**Results for nitrogen interstitials: gap between filled and empty levels, maximum atomic spin moment and defect formation energy**

This table holds gap between filled and empty levels, maximum atomic spin moment and defect formation energy of 14 nitrogen interstitials, each computed with PBEsol using the unnamed code.

<table>
<tr><th>crystal</th><th>crystal structure</th><th>defect</th><th>gap between filled and empty levels (eV)</th><th>max. spin moment of an atom (μB)</th><th>defect formation energy (eV)</th></tr>
<tr><td>Sc2GaIn2N5</td><td>R3m</td><td>N interstitial, cell of 31 atoms</td><td>0.00</td><td>0.13</td><td>2.8</td></tr>
<tr><td>ScInN2</td><td>Cm</td><td>N interstitial, cell of 37 atoms</td><td>0.29</td><td>0.17</td><td>2.5</td></tr>
<tr><td>Ba2ZnAsN</td><td>P2_1/m</td><td>N interstitial, cell of 31 atoms</td><td>0.22</td><td>0.18</td><td>0.6</td></tr>
<tr><td>Mg3ZnSi4N8</td><td>P1</td><td>N interstitial, cell of 33 atoms</td><td>0.53</td><td>0.18</td><td>4.3</td></tr>
<tr><td>SiGe5N8</td><td>I-4</td><td>N interstitial, cell of 29 atoms</td><td>0.12</td><td>0.19</td><td>3.8</td></tr>
<tr><td>Sc3AlIn2N6</td><td>P31m</td><td>N interstitial, cell of 37 atoms</td><td>0.27</td><td>0.19</td><td>3.1</td></tr>
<tr><td>B6PN5</td><td>P31m</td><td>N interstitial, cell of 37 atoms</td><td>0.08</td><td>0.20</td><td>5.8</td></tr>
<tr><td>Si3N4</td><td>I-43d</td><td>N interstitial, cell of 57 atoms</td><td>0.65</td><td>0.22</td><td>4.5</td></tr>
<tr><td>Si2Ge3SnN8</td><td>Pm</td><td>N interstitial, cell of 29 atoms</td><td>0.60</td><td>0.23</td><td>4.0</td></tr>
<tr><td>BN</td><td>wurtzite</td><td>N interstitial, cell of 37 atoms</td><td>0.00</td><td>0.24</td><td>8.7</td></tr>
<tr><td>GaInN2</td><td>P3m1</td><td>N interstitial, cell of 37 atoms</td><td>0.00</td><td>0.24</td><td>3.1</td></tr>
<tr><td>HC2N3</td><td>Cmc2_1</td><td>N interstitial, cell of 49 atoms</td><td>0.54</td><td>0.25</td><td>6.9</td></tr>
<tr><td>Si5GeN8</td><td>R-3m</td><td>N interstitial, cell of 29 atoms</td><td>0.41</td><td>0.28</td><td>5.3</td></tr>
<tr><td>Ge3N4</td><td>P6_3/m</td><td>N interstitial, cell of 43 atoms</td><td>0.70</td><td>0.38</td><td>4.4</td></tr>
</table>

The maximum atomic spin moment spans 0.13 μB (the N interstitial in Sc2GaIn2N5) to 0.38 μB (the N interstitial in Ge3N4). Where the defect formation energy is higher, the maximum atomic spin moment is larger in most cases. The N interstitial in Mg3ZnSi4N8 and the N interstitial in GaInN2 run against this: the N interstitial in Mg3ZnSi4N8 has the higher defect formation energy (4.3 eV against 3.1 eV), yet its maximum atomic spin moment is smaller, 0.18 μB against 0.24 μB. Of the entries, 3 contain scandium. Their maximum atomic spin moment averages 0.16 μB, that of the others 0.24 μB.

Defect energies are for neutral defects, with atoms exchanged with the pure elements.